**Calculated volume per atom and density of states near the Fermi level for crystals that contain nickel**

The table lists the volume per atom and density of states near the Fermi level of 6 crystals that contain nickel, calculated with PBE in VASP.

```
crystal,structure,volume per atom (Å³),DOS within 0.2 eV of the Fermi level (states/eV per atom)
HfNiPb5,P4/mmm,26.25,0.65
In2Ni2Bi,P3m1,20.09,0.55
Y2Ni3SbCl,R3m,18.97,0.68
TiNi,P4/nmm,13.72,1.23
Co2NiCu3,P-3m1,11.41,0.81
Fe2CoNi,Pmmm,11.32,1.00
```

The volume per atom spans from 11.32 Å³ for Fe2CoNi to 26.25 Å³ for HfNiPb5. Crystals with a higher density of states near the Fermi level tend to have a smaller volume per atom. HfNiPb5 departs from this trend. Its density of states near the Fermi level is higher than that of In2Ni2Bi (0.65 states/eV per atom against 0.55 states/eV per atom), yet its volume per atom is larger (26.25 Å³ against 20.09 Å³).